# Results for crystals of space group P-1 that contain sulfur: lattice parameter b and volume per atom

The table below lists the lattice parameter b and volume per atom of 7 crystals of space group P-1 that contain sulfur. All values were calculated with r2SCAN+D3(BJ) in VASP.

| crystal | b (Å) | volume per atom (Å³) |
|---|---|---|
| H3C4S2NO | 5.43 | 12.04 |
| MnS2 | 6.16 | 15.97 |
| NbS3 | 6.74 | 18.99 |
| Sn2SeS3 | 7.10 | 23.87 |
| ZrHfS4 | 7.30 | 22.43 |
| Hf2TeSeS2 | 7.46 | 25.46 |
| TeH2C6S2I2 | 8.13 | 19.74 |

As a rule, where the lattice parameter b is larger, the volume per atom is larger too. Compare TeH2C6S2I2 with Sn2SeS3: although TeH2C6S2I2 has the larger lattice parameter b, 8.13 Å as opposed to 7.10 Å, its volume per atom (19.74 Å³) is smaller than that of Sn2SeS3 (23.87 Å³). No crystal here exceeds TeH2C6S2I2 in lattice parameter b, which reaches 8.13 Å, and none falls below H3C4S2NO, which comes to 5.43 Å.